Table of crystals of space group R-3m with effective hole mass, refractive index and birefringence

Here are 12 crystals of space group R-3m with their effective hole mass, refractive index and birefringence. These values come from PBE calculations run in VASP 6.6.1.

| crystal | hole mass (mₑ) | long-wavelength refractive index | birefringence, extraordinary less ordinary index |
|---|---|---|---|
| KYS2 | 0.6 | 2.187 | -0.284 |
| RbLuS2 | 0.5 | 2.210 | -0.239 |
| Cs2Al2SO3 | 1.9 | 1.837 | 0.053 |
| AgBiO2 | 1.6 | 2.539 | -0.291 |
| ZnSiN2 | 0.7 | 2.625 | 0.188 |
| NaYbTe2 | 0.3 | 2.708 | -0.432 |
| NaYbS2 | 0.5 | 2.263 | -0.298 |
| NaYbSe2 | 0.4 | 2.434 | -0.343 |
| BaMgC2O6 | 1.9 | 1.667 | -0.196 |
| KLuS2 | 0.5 | 2.208 | -0.294 |
| YAgO2 | 1.2 | 2.333 | -0.019 |
| Li4BrCl3 | 0.9 | 1.756 | -0.009 |

As a rough rule, crystals with a higher birefringence here also tend to have a larger effective hole mass, though not in every case. For ZnSiN2 and BaMgC2O6, the birefringence is 0.188 and -0.196, and the effective hole mass is 0.7 mₑ and 1.9 mₑ. Here the crystal with the higher birefringence has the smaller effective hole mass, against the tendency. Likewise, RbLuS2 does not follow the pattern when compared with AgBiO2. Its birefringence is higher, at -0.239 against -0.291, while its effective hole mass, at 0.5 mₑ, is smaller than that of AgBiO2, which is 1.6 mₑ. The birefringence hardly separates AgBiO2 (-0.291) from KLuS2 (-0.294), but the effective hole mass does: 1.6 mₑ for the first and 0.5 mₑ for the second. The effective hole mass drops step by step along NaYbS2 0.5 mₑ, NaYbSe2 0.4 mₑ, NaYbTe2 0.3 mₑ, where only one element changes down a single group.